**Comparison of crystals that contain germanium by density and mean nearest-neighbour distance**

Listed are 11 crystals that contain germanium together with their density and mean nearest-neighbour distance. The numbers come from calculations with MACE-MPA-0+D3(BJ), run in MACE. The mean atomic mass in the table is taken from the formula, not from the calculations.

| crystal | structure | density (g/cm³) | mean nearest-neighbour distance (Å) | mean atomic mass (u) |
|---|---|---|---|---|
| Cs2GeSe3 | C2/m | 4.245 | 2.755 | 95.9 |
| PbGeO3 | Cmcm | 8.681 | 2.059 | 65.6 |
| CdCu2GeS4 | Pmn2_1 | 4.679 | 2.292 | 55.0 |
| Ge2SeS3 | P3m1 | 4.340 | 2.439 | 53.4 |
| HfGeSn2O8 | Imm2 | 7.291 | 1.978 | 51.4 |
| MgGe2SnN4 | Cm | 5.385 | 1.915 | 43.0 |
| Zn4Si3GeP8 | P-4 | 3.606 | 2.286 | 41.6 |
| Ge2SnO6 | C222 | 3.600 | 1.769 | 40.0 |
| Ge2N2O | Imm2 | 4.594 | 1.803 | 37.9 |
| Na2ZnGeO4 | C2/m | 4.872 | 2.063 | 31.0 |
| SiGeO4 | C222_1 | 3.173 | 1.655 | 27.5 |

- As a rough rule in this set, the higher the mean atomic mass, the larger the mean nearest-neighbour distance, with some pairs breaking the pattern.
- A case that breaks the pattern is MgGe2SnN4. Its mean atomic mass of 43.0 u is higher than the 31.0 u of Na2ZnGeO4, and yet its mean nearest-neighbour distance, at 1.915 Å, is smaller than the 2.063 Å of Na2ZnGeO4.
- The mean nearest-neighbour distance spans a range from 1.655 Å for SiGeO4 up to 2.755 Å for Cs2GeSe3, which mark the smallest and largest values in the set.